Below are 11 crystals that contain titanium with their mean nearest-neighbour distance, density and minimum direct gap, as calculated using the unnamed code with PBE+U. Mean atomic mass in the table comes from the chemical formula, not from the calculations.

```
crystal,structure,mean nearest-neighbour distance (Å),density (g/cm³),mean atomic mass (u),minimum direct gap (eV)
TiSi2O6,C222,1.650,2.3,22.23,4.281
SrCaTi2O6,Cmmm,2.086,4.4,31.94,2.589
Zr2TiSiO8,Cmm2,1.912,4.8,32.20,2.346
Li2TiWO6,P4/m,2.001,5.2,34.16,2.138
Sr2ZrTiO6,P4/mmm,2.160,5.1,41.03,2.671
KLaZrTiO6,P2/m,2.139,5.2,41.31,2.836
HfTiO4,P-4m2,1.995,7.4,48.39,2.836
Ba2TiSnO6,P4/mmm,2.193,6.5,53.72,2.619
Ba2TiPbO6,P4/mmm,2.207,7.1,62.57,1.051
La2TiPbO6,R-3,2.128,6.8,62.89,2.365
ZrTi2Pb3O9,P4/mmm,2.155,7.9,63.50,2.227
```

Where mean atomic mass is higher, mean nearest-neighbour distance is usually larger too. One exception: La2TiPbO6 has the higher mean atomic mass (62.89 u against 41.03 u for Sr2ZrTiO6), yet its mean nearest-neighbour distance (2.128 Å) is smaller than that of Sr2ZrTiO6 (2.160 Å). At the top of the mean nearest-neighbour distance range sits Ba2TiPbO6 with 2.207 Å. At the bottom is TiSi2O6 with 1.650 Å.